The table lists the minimum direct gaps of 15 crystals that contain lanthanum, calculated with rSCAN in VASP 6.6.1. The structures had been relaxed beforehand with PBE. The mean atomic mass came from the formula, not from the calculations.

```
crystal,structure,minimum direct gap (eV),mean atomic mass (u)
LaScAl2O6,Imm2,4.20,33
LaYSc2O6,R32,4.51,41
LaAlO3,P3m1,3.10,43
LaScO3,P3m1,4.05,46
LaLuAl2O6,Imm2,5.07,46
LaLuAl2O6,P-3m1,4.31,46
LaAl2BiO6,P-3m1,2.91,50
LaAl2BiO6,P4/mmm,3.57,50
LaY3O6,R3,5.01,50
LaSc2BiO6,P4/mmm,2.14,53
LaYO3,P3m1,4.87,55
LaGa2BiO6,P4/mmm,3.07,58
Cs2LiLaCl6,Fm-3m,5.12,62
LaLuO3,P3m1,4.92,72
La2Se2S,P-6m2,1.81,94
```

Across the table, the mean atomic mass gave no clear indication of the minimum direct gap.